Calculations with PBE, performed in VASP, yield the maximum gap near the Fermi level and substitution energy of the 8 bismuth-doped crystals listed below.

| crystal | crystal structure | defect | max. gap near the Fermi level (eV) | substitution energy (eV) |
|---|---|---|---|---|
| KMgF3 | cubic perovskite | Bi-doped, cell of 35 atoms | 4.768 | 7.462 |
| SnO2 | P4_2/mnm | Bi-doped, cell of 24 atoms | 0.631 | 2.407 |
| Y2Ge2O7 | Fd-3m | Bi-doped, cell of 44 atoms | 1.386 | 3.510 |
| Si5Ge3C2 | C2 | Bi-doped, cell of 30 atoms | 0.368 | 2.026 |
| Si4Ge | Imma | Bi-doped, cell of 30 atoms | 0.339 | 1.597 |
| Si7Sn | P-43m | Bi-doped, cell of 32 atoms | 0.222 | 1.306 |
| SrTiO3 | cubic perovskite | Bi-doped, cell of 40 atoms | 2.033 | 5.582 |
| Si2N2O | Cmc2_1 | Bi-doped, cell of 30 atoms | 3.004 | 7.062 |

The substitution energy ranges from 1.306 eV for Bi-doped Si7Sn to 7.462 eV for Bi-doped KMgF3. Ordered by maximum gap near the Fermi level, the crystals fall in exactly the same sequence as when ordered by substitution energy. The defects are neutral, and their energies refer to atoms exchanged with the pure elements.